Calculated minimum direct gap, volume per atom and density of crystals that contain zinc

We report here the minimum direct gap, volume per atom and density of 8 crystals that contain zinc, each calculated with LDA in VASP 6.6.1.

```
crystal      structure  minimum direct gap (eV)  volume per atom (Å³)  density (g/cm³)
ZnPbTeSe          P3m1                     0.94                30.425             6.54
Zn4CdSnO6           R3                     1.63                12.747             6.39
ZnHgS2             R3m                     0.33                21.576             6.35
ZnGe2SnO7           C2                     2.19                12.085             5.51
ZnCu2SiSe4         I-4                     0.71                20.238             5.50
Zn4Si3GeSb8        P-4                     0.26                26.766             5.40
MgZn5Se6          P3m1                     1.38                22.314             5.12
MgZn4SeS4          R3m                     1.63                19.883             4.12
```

The volume per atom ranges from 12.085 Å³ for ZnGe2SnO7 to 30.425 Å³ for ZnPbTeSe. Crystals with a larger minimum direct gap tend to have a smaller volume per atom. Exceptions do occur. ZnPbTeSe has a larger minimum direct gap than ZnHgS2 (0.94 eV against 0.33 eV), yet its volume per atom is larger (30.425 Å³ against 21.576 Å³). LDA usually gives volumes slightly smaller than measured, and therefore densities slightly too high.